# Point defects in crystals that contain selenium: substitution energy and maximum gap near the Fermi level

Here we compare 9 point defects in crystals that contain selenium. For each one the table gives the substitution energy and maximum gap near the Fermi level. The values come from r2SCAN calculations in the unnamed code.

| crystal | crystal structure | defect | substitution energy (eV) | max. gap near the Fermi level (eV) |
|---|---|---|---|---|
| Na3SbSeS3 | R3m | Ti-doped, cell of 32 atoms | -2.3 | 2.07 |
| ZrTiSe4 | – | Cl-doped, sheet, cell of 36 atoms | -1.0 | 0.46 |
| GaAgSe2 | I-42d | Al-doped, cell of 40 atoms | -0.8 | 0.93 |
| Sn3Se5S | – | Cl-doped, sheet, cell of 27 atoms | -0.7 | 1.17 |
| BiSbTeSe2 | – | I-doped, sheet, cell of 35 atoms | 0.1 | 1.06 |
| GeSe2 | I-42d | In-doped, cell of 48 atoms | 0.3 | 1.93 |
| Ga2AgAsSe2 | I-4m2 | Zn-doped, cell of 30 atoms | 0.5 | 0.45 |
| GaCuSe2 | I-42d | Zn-doped, cell of 40 atoms | 0.6 | 0.46 |
| Mg2Zn2HgSe5 | I-4m2 | I-doped, cell of 50 atoms | 1.8 | 1.28 |

The substitution energy neither rises nor falls in any clear way with the maximum gap near the Fermi level here. The substitution energy ranges from -2.3 eV for Ti-doped Na3SbSeS3 to 1.8 eV for I-doped Mg2Zn2HgSe5. The defects are neutral. Their energies are for atoms exchanged with the pure elements.